**Tabulated minimum direct gap, effective hole mass and effective electron mass of crystals that contain selenium**

For 18 crystals that contain selenium, the minimum direct gap, effective hole mass and effective electron mass were calculated with LDA in CP2K 2026.2. The results are given in the following table. The geometries were taken from an earlier relaxation with PBEsol. Whether all of these crystals can be made is not shown by calculations of this kind. Several may exist only on paper.

```
crystal,minimum direct gap (eV),hole mass (mₑ),electron mass (mₑ)
Ge3TeSeS (Cm),0.3,0.1,0.162
Na5YSe2S2 (P2_1),2.5,1.7,0.311
Zn3SeS2 (P31m),1.6,0.3,0.137
Sc2SeSO (P6_3mc),1.3,0.4,0.442
Cd3SeS2 (P31m),0.7,0.2,0.076
Na5InSe2S2 (P2_1),1.5,0.5,0.214
Sc2AlInSe6 (R3),0.8,0.9,0.528
La2SeO2 (P-3m1),2.6,0.9,0.656
Zn2Cd2SeS3 (P3m1),0.9,0.3,0.105
Mg3SeS2 (P31m),2.7,0.6,0.216
CsRb3Se6 (Cm),0.8,1.4,0.518
Na5AlSe2S2 (P2_1),2.2,1.5,0.234
GaInSe2 (Pmn2_1),1.0,0.3,0.214
Pb6Te2SeS3 (P3m1),0.7,0.3,0.225
Zn6Cd2TeSeS6 (Pm),0.4,0.3,0.116
Cd2SeSO8 (Amm2),2.3,1.5,0.396
Mg6Te3Se2S (Pm),1.7,0.6,0.174
Mg2Zn3SeS4 (R3m),1.5,0.4,0.164
```

Of the crystals in the table, La2SeO2 has the largest effective electron mass, at 0.656 mₑ, and Cd3SeS2 has the smallest, at 0.076 mₑ. In general, crystals with a larger effective electron mass also have a larger effective hole mass, although the relation is not strict. The tendency is not followed by La2SeO2 and Na5YSe2S2. Here La2SeO2 has the larger effective electron mass, 0.656 mₑ compared with 0.311 mₑ, while its effective hole mass of 0.9 mₑ is smaller than the value of 1.7 mₑ for Na5YSe2S2. The 3 crystals that contain oxygen have a mean effective electron mass of 0.498 mₑ, compared with 0.226 mₑ for the remaining crystals.